### Defect formation energy and density of states near the Fermi level of ruthenium vacancies

The following table contains calculated values of defect formation energy and density of states near the Fermi level for 9 ruthenium vacancies. The calculations were carried out in Quantum ESPRESSO 7.5 with PBEsol.

| crystal | crystal structure | defect | defect formation energy (eV) | DOS within 0.4 eV of the Fermi level (states/eV per atom) |
|---|---|---|---|---|
| Ta6NbCu2Ru5 | Pm | Ru vacancy (site 1 of 5), cell of 27 atoms | 2.35 | 0.7 |
| Ru | hcp | Ru vacancy, cell of 35 atoms | 3.07 | 0.8 |
| Al2RhRu | P4/mmm | Ru vacancy, cell of 31 atoms | 1.81 | 0.4 |
| TiAlRu2 | P4/mmm | Ru vacancy, cell of 31 atoms | 2.38 | 0.6 |
| PdRuSi4 | R-3m | Ru vacancy, cell of 23 atoms | 1.86 | 0.4 |
| CoRuSi2Sb2 | R3m | Ru vacancy, cell of 23 atoms | 0.52 | 0.4 |
| BaRu2As2 | I4/mmm | Ru vacancy, cell of 24 atoms | 1.08 | 0.5 |
| RuMo | WC type | Ru vacancy, +1.2% biaxial strain in the (0001) plane, cell of 35 atoms | 3.17 | 1.0 |
| Pt5Ru3 | C2/m | Ru vacancy (next to 4 Pt and 8 Ru), cell of 23 atoms | 2.18 | 1.1 |

When the crystals are compared in pairs, the one with the higher density of states near the Fermi level usually also has the higher defect formation energy. An exception to this tendency is formed by the Ru vacancy in BaRu2As2 and the Ru vacancy in PdRuSi4. The density of states near the Fermi level of the Ru vacancy in BaRu2As2 is higher (0.5 states/eV per atom against 0.4 states/eV per atom), yet its defect formation energy (1.08 eV) is lower than that of the Ru vacancy in PdRuSi4 (1.86 eV). Only neutral defects are treated, and each energy is given relative to the pure elements with which atoms are exchanged.